Table of band gap, work function and surface energy for films that contain oxygen

We calculated the band gap, work function and surface energy of 10 films that contain oxygen. The method was PBEsol, and the program was the unnamed code. The results are in the table.

| crystal | crystal structure | film | band gap (eV) | work function (eV) | surface energy (J/m²) |
|---|---|---|---|---|---|
| Ti6NO(10-11) | P-31c | 8.0 Å | 0.00 | 3.3 | 2.413 |
| TiWO4(100) | Pmma | 3.9 Å | 0.00 | 4.5 | 0.724 |
| Cu4SeO(110) | P-43m | 9.9 Å | 0.00 | 5.1 | 0.212 |
| RuWO4(010) | Cmmm | 10.2 Å | 0.00 | 5.2 | 1.208 |
| Sr2Ca2BiSbO(100) | I4mm | 11.9 Å | 0.00 | 3.2 | 0.945 |
| CoAgO2(11-20) | R-3m | 4.3 Å | 0.00 | 4.6 | 1.591 |
| Ba2CuO3(100) | Immm | 5.6 Å | 0.00 | 2.9 | 1.348 |
| SbO2(001) | C2/c | 6.5 Å | 0.00 | 5.1 | 1.238 |
| Cd5HgO6(010) | C2/m | 5.0 Å | 0.00 | 4.6 | 1.405 |
| Ba2Cu3O5(100) | Cmmm | 5.9 Å | 0.00 | 3.7 | 0.701 |

No clear pattern connected work function with surface energy among these crystals. The mean surface energy was 0.754 J/m² for the 3 crystals that contain copper. It was 1.361 J/m² for all other crystals.